## Calculated density, volume per atom, maximum zone-centre phonon frequency without LO shift and minimum optical phonon frequency of crystals of two elements

The table lists the density, volume per atom, maximum zone-centre phonon frequency without LO shift and minimum optical phonon frequency of 9 crystals of two elements, calculated with WC in GPAW.

```
crystal   structure  density (g/cm³)  volume per atom (Å³)  max. phonon at Γ, no LO shift (cm⁻¹)  min. optical phonon at Γ (cm⁻¹)
TaB2         P6/mmm           12.347                   9.1                                   803                              409
NbRh3    Cu3Au type           11.597                  14.4                                   218                              152
PdTe      NiAs type            9.225                  21.1                                   184                               77
PdSe      NiAs type            8.558                  18.0                                   190                               86
Ag3P      ReO3 type            5.568                  26.4                                   370                              -69
InP        wurtzite            4.790                  25.3                                   329                               50
SiSn       wurtzite            4.532                  26.9                                   344                               43
SiC        wurtzite            3.201                  10.4                                   824                              254
SrCl2          Pnnm            2.684                  32.7                                   228                               14
```

For most crystals in the table, a higher minimum optical phonon frequency corresponds to a smaller volume per atom. This does not hold for SiSn and Ag3P: SiSn has the higher minimum optical phonon frequency of the two, 43 cm⁻¹ compared with -69 cm⁻¹, while its volume per atom of 26.9 Å³ is larger than the 26.4 Å³ of Ag3P. The largest volume per atom in the table is that of SrCl2, 32.7 Å³, and the smallest is that of TaB2, 9.1 Å³.

The table reports imaginary phonon frequencies as negative values. Any such value means that the structure is unstable in its present form.